**Table of longitudinal speed of sound, mean nearest-neighbour distance, bulk modulus and elastic constant C33 for crystals of three elements**

The following table collects the calculated longitudinal speed of sound, mean nearest-neighbour distance, bulk modulus and elastic constant C33 of 12 crystals of three elements. The calculations were carried out in the unnamed code at the PBEsol level.

```
crystal,longitudinal speed of sound (km/s),mean nearest-neighbour distance (Å),bulk modulus (GPa),C33 (GPa)
TaPt6Mo (P-6m2),4.750,2.72,295,472
CoRuMo2 (P4/mmm),6.525,2.63,291,435
Ta2NbMo3 (P4/mmm),5.373,2.77,243,418
ZrHfC2 (P4/mmm),7.017,2.32,243,519
Ti3Co4Cu (R-3m),5.772,2.43,205,324
HfCuN2 (I4_1/amd),5.529,2.12,192,164
Ti2AlMo (P4/mmm),6.280,2.71,146,211
HfZn3Ga3 (R-3m),4.435,2.74,89,155
ZnCdSe2 (P3m1),3.864,2.49,56,105
ZnBeTe2 (I-42d),4.192,2.48,55,82
GaAgTe2 (I-42d),3.492,2.66,49,62
LiAlSi (P4/nmm),6.217,2.58,46,82
```

The elastic constant C33 ranges from 62 GPa for GaAgTe2 to 519 GPa for ZrHfC2. A higher bulk modulus goes, as a rule, with a higher elastic constant C33. Of CoRuMo2 and ZrHfC2, it is CoRuMo2 that has the higher bulk modulus (291 GPa, against 243 GPa for ZrHfC2). Its elastic constant C33, however, is lower: 435 GPa against 519 GPa.